### Worked example: shear modulus, bulk modulus and mean nearest-neighbour distance of crystals with the zinc-blende structure

We start from 10 crystals with the zinc-blende structure. For each of them the table gives the shear modulus, bulk modulus and mean nearest-neighbour distance, calculated at the r2SCAN level with the unnamed code.

```
crystal  shear modulus (GPa)  bulk modulus (GPa)  mean nearest-neighbour distance (Å)
AlAs                    45.0                  76                                2.459
AlP                     51.6                  91                                2.372
PtSi                     2.9                 135                                2.333
ZrC                     41.2                 152                                2.203
NbC                     77.1                 216                                2.092
InBi                    16.3                  36                                2.926
ScN                     48.1                 150                                2.110
SiGe                    63.9                  84                                2.401
CuS                     17.9                  93                                2.237
CuO                     18.4                 159                                1.933
```

No crystal in the table exceeds InBi in mean nearest-neighbour distance (2.926 Å), and none falls below CuO (1.933 Å). In most cases, the crystal with the larger mean nearest-neighbour distance has the lower bulk modulus. The tendency does not hold for PtSi and CuS. The mean nearest-neighbour distance of PtSi is larger, 2.333 Å against 2.237 Å, but its bulk modulus, 135 GPa, is higher than that of CuS, 93 GPa.